For 12 crystals that contain aluminium, the bulk modulus and c-axis Drude plasma energy were computed at the PBEsol level with VASP. The values are given in the table.

| crystal | structure | bulk modulus (GPa) | c-axis Drude plasma energy (eV) |
|---|---|---|---|
| Al3PN2 | P3m1 | 131 | 2.5 |
| BaAl4 | I4/mmm | 56 | 2.5 |
| ScHfAl | P4/nmm | 79 | 2.6 |
| Al3AsN2 | P3m1 | 124 | 3.7 |
| TaAlCoPt | P4mm | 231 | 4.0 |
| TiAlC2 | R-3m | 227 | 4.5 |
| Al3NiIrRu | P3m1 | 212 | 4.7 |
| AlCuIr | P3m1 | 195 | 5.0 |
| NbAlPtRu | P4mm | 228 | 5.2 |
| Al3CuAg | P3m1 | 101 | 5.7 |
| AlCu | NiAs type | 122 | 6.5 |
| AlCuAg2 | P3m1 | 122 | 7.0 |

The c-axis Drude plasma energy of Al3AsN2 (3.7 eV) and that of AlCu (6.5 eV) differed clearly, although their bulk modulus was nearly the same, at 124 GPa and 122 GPa. Within this set of crystals, the c-axis Drude plasma energy showed no clear dependence on the bulk modulus. The mean c-axis Drude plasma energy was 6.0 eV among the 4 crystals that contain copper and 3.7 eV among the others.